**Crystals of space group Cm: mean nearest-neighbour distance, formation energy, effective hole mass and effective electron mass**

These are my PBE+D3 results from SIESTA for 16 crystals of space group Cm, listing the mean nearest-neighbour distance, formation energy, effective hole mass and effective electron mass of each.

```
crystal      mean nearest-neighbour distance (Å)  formation energy (eV/atom)  hole mass (mₑ)  electron mass (mₑ)
Be3Cd4Te6Se                               2.5289                       -0.28           0.297                0.14
Zn3Cd5Te8                                 2.7312                       -0.32           0.190                0.07
Cd5Pb3Te8                                 2.8756                       -0.33           0.571                0.21
Zn3Cd4Te6Se                               2.6751                       -0.36           0.182                0.07
AlGa5As6                                  2.4835                       -0.38           0.087                0.03
AlGaInP3                                  2.4111                       -0.42           0.284                0.16
Ga2In2Se3S                                2.5559                       -0.61           0.160                0.09
Ga7InSe4S4                                2.4351                       -0.67           0.288                0.14
Bi2IBr                                    3.0375                       -0.70           0.516                0.28
MgZn3Se4                                  2.4852                       -0.79           0.317                0.12
MgZnSe2                                   2.5038                       -0.95           0.389                0.15
Mg3ZnSe4                                  2.5291                       -1.12           0.459                0.17
Mg2ZnCd3O6                                2.0437                       -1.77           0.516                0.16
MgZnCdO3                                  2.0223                       -1.85           0.607                0.19
Mg2Zn3CdO6                                2.0058                       -1.92           0.738                0.21
Al2GaInSiO8                               1.8557                       -2.45           2.705                0.36
```

The mean nearest-neighbour distance and the formation energy follow each other fairly well: a larger mean nearest-neighbour distance mostly means a higher formation energy, with some exceptions. It doesn't hold for every pair. For Bi2IBr I get a mean nearest-neighbour distance of 3.0375 Å and a formation energy of -0.70 eV/atom, for Be3Cd4Te6Se a mean nearest-neighbour distance of 2.5289 Å and a formation energy of -0.28 eV/atom, so Bi2IBr has the larger mean nearest-neighbour distance but its formation energy is lower.